**Table of band gaps for crystals that contain germanium**

Here are 8 crystals that contain germanium with their band gaps, calculated with r2SCAN using the unnamed plane-wave code. For the geometries, I used structures relaxed with rVV10. As for the mean atomic mass, that is taken from the formula rather than calculated.

| crystal | structure | band gap (eV) | mean atomic mass (u) |
|---|---|---|---|
| Ga2Ge2Te5 | P-3m1 | 0.000 | 102.52 |
| ScGeSbTe4 | R3m | 0.219 | 107.11 |
| GeSnSb4Te8 | C2/m | 0.313 | 121.37 |
| V2Ge2Te5 | P-3m1 | 0.000 | 98.35 |
| GeBi3SbS7 | P3m1 | 0.787 | 87.15 |
| GeSnSe2 | Pmn2_1 | 0.812 | 87.32 |
| ZrGeSnC | R3m | 0.000 | 73.64 |
| GeSb2S4 | R-3m | 0.000 | 63.48 |

As far as this table goes, knowing the band gap tells you little about the mean atomic mass.